# Crystals of four elements, calculated effective electron mass and band gap

In the table below, 7 crystals of four elements are listed together with their effective electron mass and band gap, which were calculated with PW91 using PySCF. The geometries were taken from an earlier relaxation with PBE. No statement on whether all of these crystals can be made follows from calculations of this kind, and some of them exist only on paper.

| crystal | electron mass (mₑ) | band gap (eV) |
|---|---|---|
| Cs2Sn2Br3Cl3 (Pmmm) | 0.122 | 0.57 |
| SiGePb2C4 (P3m1) | 0.298 | 0.58 |
| Cs2Sn2Br3Cl3 (P4mm) | 0.149 | 0.65 |
| Al4SbAs2P (Pm) | 0.155 | 0.72 |
| Cs2SnI3Cl3 (R3m) | 0.370 | 0.92 |
| K4Ag2AsP (Amm2) | 0.415 | 1.24 |
| Cs3BiSbBr9 (P3m1) | 0.429 | 2.37 |

Crystals with a larger band gap mostly have a larger effective electron mass as well. This does not hold for Cs2Sn2Br3Cl3 (P4mm) and SiGePb2C4. The band gap of Cs2Sn2Br3Cl3 (P4mm) is larger (0.65 eV against 0.58 eV), but its effective electron mass is smaller (0.149 mₑ against 0.298 mₑ). The largest effective electron mass in the table is found for Cs3BiSbBr9 (0.429 mₑ), the smallest for Cs2Sn2Br3Cl3 (Pmmm) (0.122 mₑ).